Below we give the band gaps for 8 crystals that contain tellurium, as calculated with HSE06@PBE in GPAW. We relax all crystal structures with r2SCAN before these calculations. We obtain the mean atomic mass from the chemical formula, not from the calculations.

| crystal | structure | band gap (eV) | mean atomic mass (u) |
|---|---|---|---|
| Ga2TeS2 | I4_1md | 2.96 | 66.2 |
| BeTe | zinc blende | 2.64 | 68.3 |
| In2TeS2 | I4_1md | 2.36 | 84.3 |
| Zn4Te3Se | I-42m | 2.01 | 90.4 |
| AlGaIn6Te8 | Amm2 | 0.60 | 112.9 |
| Cd4Te3Se | I-42m | 1.27 | 113.9 |
| Pb3TeSe2 | C2/m | 0.81 | 151.2 |
| TlBiTe2 | R-3m | 0.69 | 167.1 |

The largest band gap belongs to Ga2TeS2 (2.96 eV) and the smallest band gap to AlGaIn6Te8 (0.60 eV). The band gap and the mean atomic mass run in opposite directions: where the band gap is larger, the mean atomic mass is usually lower. Pb3TeSe2 and AlGaIn6Te8 illustrate a departure: the band gap is 0.81 eV for Pb3TeSe2 and 0.60 eV for AlGaIn6Te8, but the mean atomic mass of Pb3TeSe2 (151.2 u) is higher than that of AlGaIn6Te8 (112.9 u).